**Crystals of space group I-4m2 that contain tellurium: formation energy and lattice parameter a**

PBE calculations in GPAW supply the formation energy and lattice parameter a for the 14 crystals of space group I-4m2 that contain tellurium of this table. No calculation is needed for the mean atomic mass, which the formula fixes.

| crystal | formation energy (eV/atom) | a (Å) | mean atomic mass (u) |
|---|---|---|---|
| Sc2GeTe4 | -0.814 | 5.91 | 96.13 |
| MgZn2Te3 | -0.590 | 4.43 | 89.64 |
| ZnCd2Te3 | -0.455 | 4.56 | 112.17 |
| Zn2HgTe2Se | -0.419 | 4.36 | 110.92 |
| ScGeSbTe4 | -0.400 | 6.01 | 107.11 |
| ZnHg2Te3 | -0.277 | 4.57 | 141.56 |
| In2SnTe2S2 | -0.231 | 6.11 | 95.38 |
| PbBi2Te4 | -0.159 | 6.37 | 162.22 |
| PbBi2Te2S2 | -0.145 | 6.19 | 134.93 |
| SnBi2Te4 | -0.136 | 6.32 | 149.58 |
| GeBi2Te4 | -0.059 | 6.23 | 143.00 |
| SnSb2Te2S2 | -0.047 | 6.02 | 97.36 |
| GaGeBiTe4 | -0.031 | 6.08 | 123.10 |
| GeBiSbTe4 | -0.031 | 6.17 | 130.54 |

The series GeBi2Te4 -0.059 eV/atom, SnBi2Te4 -0.136 eV/atom, PbBi2Te4 -0.159 eV/atom changes a single element down its group, and the formation energy decreases throughout. The formation energy and the lattice parameter a mostly rise together across the table. One exception is GaGeBiTe4. It has a higher formation energy than PbBi2Te4, -0.031 eV/atom against -0.159 eV/atom, but a smaller lattice parameter a, 6.08 Å against 6.37 Å. A mean formation energy of -0.093 eV/atom holds for the 6 crystals that contain bismuth, and one of -0.404 eV/atom for the others.